Longitudinal speed of sound, shear modulus and maximum zone-centre phonon frequency without LO shift for crystals that contain silicon

The table lists the longitudinal speed of sound, shear modulus and maximum zone-centre phonon frequency without LO shift of 17 crystals that contain silicon, calculated with PBEsol in VASP. The mean atomic mass follows directly from the formula and was not calculated.

| crystal | longitudinal speed of sound (km/s) | shear modulus (GPa) | max. phonon at Γ, no LO shift (cm⁻¹) | mean atomic mass (u) |
|---|---|---|---|---|
| Ag2HgSiTe3S (Cm) | 2.8 | 11.7 | 498.6 | 107.4 |
| SiGeAs2O (Cc) | 3.8 | 25.0 | 815.4 | 53.3 |
| Si5Pb (P3m1) | 5.3 | 35.6 | 468.9 | 57.9 |
| NiSiGe (half-Heusler) | 5.6 | 41.5 | 273.6 | 53.1 |
| ZnSiO3 (Amm2) | 6.8 | 43.2 | 979.8 | 28.3 |
| Si5Sn2C (Cmm2) | 6.0 | 43.6 | 570.9 | 48.7 |
| TiSiN2O (Cc) | 7.7 | 44.2 | 954.1 | 24.0 |
| Si11Sn (P-4m2) | 7.6 | 56.0 | 494.7 | 35.6 |
| RuWSi2 (Heusler) | 5.7 | 70.4 | 321.9 | 85.3 |
| TaNiSi (half-Heusler) | 5.5 | 78.8 | 310.0 | 89.2 |
| HfSi2C3 (Cmc2_1) | 7.1 | 89.5 | 845.1 | 45.1 |
| ZrNiRuSi2 (I-4m2) | 6.8 | 98.8 | 522.0 | 61.4 |
| LuNbSi2O8 (I-4m2) | 7.8 | 103.1 | 1051.9 | 37.7 |
| HfSi2SnO8 (Pmmm) | 7.7 | 114.9 | 926.1 | 40.1 |
| ZrTi2SiO8 (Cmmm) | 9.2 | 118.4 | 817.4 | 28.6 |
| FeNiSi2 (Pmn2_1) | 7.7 | 122.0 | 497.0 | 42.7 |
| TiNb2Si2 (P4/mbm) | 7.7 | 132.7 | 488.1 | 58.0 |

Of all entries, TiNb2Si2 has the highest shear modulus and Ag2HgSiTe3S the lowest: 132.7 GPa and 11.7 GPa. The longitudinal speed of sound tends to be higher where the shear modulus is higher. An exception: the shear modulus of ZrNiRuSi2 is higher than that of TiSiN2O (98.8 GPa against 44.2 GPa), but its longitudinal speed of sound is lower (6.8 km/s against 7.7 km/s).